**How crystals that contain antimony compare in mean nearest-neighbour distance and Debye temperature**

Here we compare 9 crystals that contain antimony by their mean nearest-neighbour distance and Debye temperature. Every value comes from a PET-MAD-S 1.6+D3(BJ) calculation in UPET.

| crystal | structure | mean nearest-neighbour distance (Å) | elastic Debye temperature (K) |
|---|---|---|---|
| Al6SbAs4P | C222 | 2.44 | 378.46 |
| AlIn3SbAsP2 | Pmm2 | 2.52 | 272.89 |
| AlGa2Sb2As | Imm2 | 2.56 | 285.76 |
| Al5Sb4As | I-4 | 2.57 | 294.13 |
| In4SbAsP2 | Pmm2 | 2.60 | 240.47 |
| AlGa2Sb3 | P3m1 | 2.65 | 250.20 |
| In4SbAs3 | Amm2 | 2.65 | 212.44 |
| Bi2Sb2Te2Se3S | Cm | 2.82 | 174.26 |
| KHgSb | P6_3/mmc | 3.09 | 176.31 |

Crystals with a higher Debye temperature mostly have a smaller mean nearest-neighbour distance. With a Debye temperature of 294.13 K, Al5Sb4As outranks AlIn3SbAsP2 at 272.89 K. Its mean nearest-neighbour distance, however, comes out larger: 2.57 Å for Al5Sb4As against 2.52 Å for AlIn3SbAsP2. Split the table in two: 5 crystals contain aluminium and average a Debye temperature of 296.29 K, and the remaining ones average 200.87 K.